## Calculated density, elastic constant C11 and Debye temperature of crystals of space group R3 that contain oxygen

The following table gives the density, elastic constant C11 and Debye temperature for 8 crystals of space group R3 that contain oxygen. Every entry is the result of a MACE-MPA-0 calculation performed with MACE.

| crystal | density (g/cm³) | C11 (GPa) | elastic Debye temperature (K) |
|---|---|---|---|
| ScRuBi2O6 | 8.11 | 178.42 | 313 |
| LaRu2SbO6 | 7.35 | 224.01 | 315 |
| Li4TaNbVBiO12 | 5.70 | 166.29 | 411 |
| Ti2MnCdO6 | 5.07 | 283.64 | 490 |
| Y2AlInO6 | 5.42 | 276.24 | 501 |
| Mn2NiSnO6 | 5.75 | 288.30 | 522 |
| Sc2Al5InO12 | 4.46 | 370.61 | 737 |
| VAl3O6 | 4.11 | 393.92 | 821 |

The highest density in the table belongs to ScRuBi2O6 and the lowest to VAl3O6. There is a tendency, though not a strict one, for the density to decrease as the Debye temperature increases. A counterexample: Mn2NiSnO6 (Debye temperature 522 K, density 5.75 g/cm³) and Ti2MnCdO6 (Debye temperature 490 K, density 5.07 g/cm³). The Debye temperature of Mn2NiSnO6 is higher, yet its density is higher. The 3 crystals that contain aluminium have a mean density of 4.66 g/cm³, the others one of 6.40 g/cm³.